The table lists the mean nearest-neighbour distance and effective electron mass of 13 crystals of 5 elements, calculated with PBE+D3(BJ) in GPAW 26.7.0.

```
crystal,structure,mean nearest-neighbour distance (Å),electron mass (mₑ)
Al7GaTe3Se3S2,Pm,2.471,0.6
Ga6In6TeSe9S2,P31m,2.553,0.1
GaIn3TeSeS2,P3m1,2.595,0.1
ZnCdAsPS6,P1,2.211,0.3
Al3Ga3Sb3AsP2,P31m,2.465,0.2
AlGa2In5Te3Se5,Pm,2.619,0.1
Al3GaIn4Se4S4,Pm,2.478,0.2
AlGaIn4Se3S3,Cm,2.543,0.3
Bi3SbTe3SeS2,Cm,2.832,0.2
AlGaIn2Se2S2,Pm,2.476,0.2
BaSrH3NO6,P-6,1.360,3.0
Al2AsPSe4S4,P2,2.227,0.7
AlGa3In4Se4S4,Pm,2.478,0.1
```

The largest mean nearest-neighbour distance belongs to Bi3SbTe3SeS2, at 2.832 Å. The smallest mean nearest-neighbour distance belongs to BaSrH3NO6, at 1.360 Å. On the whole, the mean nearest-neighbour distance and the effective electron mass move in opposite directions: where the mean nearest-neighbour distance is larger, the effective electron mass is mostly smaller. Compare Bi3SbTe3SeS2 with AlGa3In4Se4S4: the mean nearest-neighbour distance is larger for Bi3SbTe3SeS2 (2.832 Å) than for AlGa3In4Se4S4 (2.478 Å), while the effective electron mass of Bi3SbTe3SeS2 (0.2 mₑ) is larger than that of AlGa3In4Se4S4 (0.1 mₑ). This is an exception to the tendency.